The table lists 9 films with (10-10) faces with their surface energy and mean nearest-neighbour distance. All values were calculated with PET-OMat-S in UPET.

```
crystal	crystal structure	film	surface energy (J/m²)	mean nearest-neighbour distance (Å)
Pb3Te2Se(10-10)	P-3m1	3.9 Å	0.4	2.9469
Ir(10-10)	hcp	7.1 Å	2.2	2.6716
Ni(10-10)	hcp	12.9 Å	2.1	2.4423
GaP(10-10)	wurtzite	13.3 Å	0.6	2.3516
TaN(10-10)	NiAs type	7.6 Å	1.7	2.1604
RhB(10-10)	NiAs type	11.6 Å	2.2	2.0741
Ti3CN2(10-10)	P-3m1	7.9 Å	3.0	1.9910
Sc2AlN3(10-10)	P-3m1	5.3 Å	2.3	1.9432
Al5GaN6(10-10)	P31m	9.4 Å	2.2	1.8580
```

The highest surface energy belongs to Ti3CN2(10-10), at 3.0 J/m². The lowest belongs to Pb3Te2Se(10-10), at 0.4 J/m². The mean nearest-neighbour distance and the surface energy tend to move in opposite directions. A larger mean nearest-neighbour distance usually comes with a lower surface energy. Ir(10-10) and TaN(10-10) go against this. Ir(10-10) has a larger mean nearest-neighbour distance (2.6716 Å against 2.1604 Å), yet its surface energy is higher (2.2 J/m² against 1.7 J/m²). Ti3CN2(10-10) and Al5GaN6(10-10) also break the trend. Ti3CN2(10-10) has the larger mean nearest-neighbour distance (1.9910 Å against 1.8580 Å), but its surface energy is higher (3.0 J/m² against 2.2 J/m²). The mean surface energy is 2.3 J/m² for the 4 crystals that contain nitrogen, and 1.5 J/m² for the others.